Calculated values of the gap between filled and empty levels and substitution energy are reported for 10 cadmium-doped crystals that contain oxygen. All calculations were performed with the unnamed code at the r2SCAN+rVV10 level.

| crystal | crystal structure | defect | gap between filled and empty levels (eV) | substitution energy (eV) |
|---|---|---|---|---|
| Ba2In2O5 | Ima2 | Cd-doped, cell of 36 atoms | 0.000 | 2.73 |
| PbTiO3 | P4mm | Cd-doped, cell of 40 atoms | 0.000 | 9.47 |
| AlAgO2 | Pna2_1 | Cd-doped, cell of 32 atoms | 0.000 | 7.29 |
| Pt2Bi2O7 | Fd-3m | Cd-doped, cell of 44 atoms | 0.000 | -0.40 |
| In2Si2O7 | Fd-3m | Cd-doped, cell of 44 atoms | 0.000 | 2.70 |
| YGaO3 | Pnma | Cd-doped, cell of 40 atoms | 0.051 | 4.65 |
| Mg3Zn2O5 | I4/mmm | Cd-doped, cell of 50 atoms | 2.725 | 4.13 |
| TiZnO3 | R3c | Cd-doped, cell of 40 atoms | 3.247 | 0.89 |
| CaSc2O4 | Cmcm | Cd-doped, cell of 42 atoms | 3.365 | 4.34 |
| Mg2GeO4 | spinel | Cd-doped, cell of 56 atoms | 3.568 | 4.31 |

The substitution energies are not ordered in any evident manner by the gaps between filled and empty levels. Neutral defects are considered, with energies referenced to the pure elements as the source and sink of atoms.